# Maximum atomic spin moments of crystals that contain barium

Calculated values only: maximum atomic spin moments of 11 crystals that contain barium, obtained with VASP 6.6.1 at the r2SCAN level. Geometries come from an earlier relaxation with PBE+U. Unlike the other columns, the mean atomic mass needs no calculation, only the formula.

```
crystal                max. spin moment of an atom (μB)  mean atomic mass (u)
Ba4VMo2O12 (C2/m)                                   1.0                    52
Ba5V3Ni2O14 (P-3m1)                                 1.6                    49
Ba2YV3O8 (Cmmm)                                     1.9                    46
Ba3TiCr2O9 (P6_3/mmc)                               2.1                    47
Ba3CrCdO6 (R-3c)                                    2.2                    61
Ba4Co2Sb2O9 (Fmmm)                                  2.2                    62
BaMnO3 (R3m)                                        2.8                    48
BaScMnO4 (Pnma)                                     3.6                    43
CsBaMnO3 (Cmce)                                     3.6                    62
Ba3Fe2MoO9 (P6_3/mmc)                               4.0                    51
Ba3ScFeO6 (R-3c)                                    4.1                    55
```

The mean atomic mass and the maximum atomic spin moment do not follow each other in any clear way here. At 4.1 μB, the maximum atomic spin moment of Ba3ScFeO6 is the largest in the set, while Ba4VMo2O12 sits at the bottom with 1.0 μB.